Maximum atomic spin moment and maximum gap near the Fermi level of point defects in crystals that contain sulfur

Listed below are 6 point defects in crystals that contain sulfur with their maximum atomic spin moment and maximum gap near the Fermi level, all calculated with PW91 using SIESTA. All crystal structures had previously been relaxed using r2SCAN.

| crystal | crystal structure | defect | max. spin moment of an atom (μB) | max. gap near the Fermi level (eV) |
|---|---|---|---|---|
| Rb2MnS2 | Ibam | Au-doped, cell of 30 atoms | 4.28 | 1.07 |
| Ag10SbPS8 | Cm | Cu interstitial, cell of 41 atoms | 0.31 | 0.50 |
| KPH2SO3 | Cm | H vacancy, cell of 31 atoms | 0.51 | 4.63 |
| Na3SbSeS3 | R3m | Mo-doped, cell of 32 atoms | 0.73 | 1.32 |
| Mg3SeS2 | P3m1 | P-doped, cell of 24 atoms | 0.63 | 2.37 |
| CsCSN | Pnma | B-doped, cell of 32 atoms | 0.52 | 3.94 |

Among these crystals, the maximum atomic spin moment is largest for Au-doped Rb2MnS2 (4.28 μB) and smallest for the Cu interstitial in Ag10SbPS8 (0.31 μB). Sorting by the maximum atomic spin moment gives no clear order in the maximum gap near the Fermi level.